All values in the table were calculated with PBE in VASP 6.6.1 and give the change in volume per atom and distance to the site's neighbours of 10 point defects in crystals that contain silver.

| crystal | crystal structure | defect | change in volume (%) | mean distance to neighbours (Å) |
|---|---|---|---|---|
| Cu3AgO2 | R-3m | Li-doped, cell of 24 atoms | -2.812 | 1.831 |
| K2AgBi | Cmcm | 25% Ge | -2.651 | 2.583 |
| CuAgO | Cmme | Ni-doped, cell of 24 atoms | -2.270 | 1.837 |
| AgPt3 | Cu3Au type | Zn-doped, cell of 32 atoms | -0.611 | 2.785 |
| Cu5AgI6 | Pm | 8.33% Te | -0.525 | 2.557 |
| CsAgF3 | I4/mcm | 8.33% O | 0.633 | 2.035 |
| AgCl | rock salt | 12.5% S | 0.825 | 2.554 |
| AgIO4 | I-42m | 12.5% Te, −1% biaxial strain in the (001) plane | 1.345 | 1.859 |
| Ag2PdO2 | Immm | Bi-doped, cell of 35 atoms | 3.616 | 2.379 |
| Li2AgF4 | C2/c | 25% Mg | 5.091 | 2.003 |

The change in volume per atom ranges from -2.812 % for Li-doped Cu3AgO2 to 5.091 % for Li2AgF4 with 25% Mg. No clear relation between distance to the site's neighbours and change in volume per atom appears in these data.

The 3 crystals that contain copper have a mean change in volume per atom of -1.869 %, the others one of 1.178 %. A pair with similar distance to the site's neighbours but clearly different change in volume per atom is K2AgBi with 25% Ge (2.583 Å, -2.651 %) and AgCl with 12.5% S (2.554 Å, 0.825 %).